Using the unnamed code with rVV10, the change in volume per atom, distance to the site's neighbours and maximum gap near the Fermi level were calculated for 11 point defects in crystals that contain germanium. The table shows the results.

```
crystal     crystal structure                                                                defect  change in volume (%)  mean distance to neighbours (Å)  max. gap near the Fermi level (eV)
PdGeS3                   C2/m                                                              16.7% Pt                   0.2                            2.366                                 1.0
GeAs2Te4                 R-3m                                                              12.5% Bi                   2.5                            3.146                                 0.2
Ge2Sn2Se3S                 Pm                                                              12.5% Tl                  -0.3                            3.098                                 0.6
Ge2SeS                     Pm                                                                25% As                  -1.3                            2.566                                 0.6
GeSnBi4Te8               C2/m                                            Sb-doped, cell of 28 atoms                  -0.8                            3.070                                 0.3
GeBi2Te4                 R-3m                                             S-doped, cell of 28 atoms                  -1.5                            2.815                                 0.6
GeSb2Te4                  R3m                                            Lu-doped, cell of 28 atoms                   0.1                            3.059                                 0.3
Ge2SnPbSe4                 Pm  Sb-doped, +2.25% biaxial strain in the (001) plane, cell of 32 atoms                   0.2                            2.826                                 0.5
ScGe2SbTe5               P3m1                                                                25% Li                  -1.5                            3.004                                 0.3
GeS                      Pnma                                            Bi-doped, cell of 32 atoms                   0.6                            2.759                                 0.8
GeSb4Te6S               P-3m1                                            Hg-doped, cell of 48 atoms                  -0.8                            3.146                                 0.3
```

On the whole, the maximum gap near the Fermi level is smaller where the distance to the site's neighbours is larger. The tendency does not hold for Ge2Sn2Se3S with 12.5% Tl and ScGe2SbTe5 with 25% Li: Ge2Sn2Se3S with 12.5% Tl has the larger distance to the site's neighbours, 3.098 Å against 3.004 Å, but a larger maximum gap near the Fermi level, 0.6 eV against 0.3 eV. Averaged over the 6 crystals that contain tellurium, the distance to the site's neighbours is 3.040 Å, compared with 2.723 Å for the rest.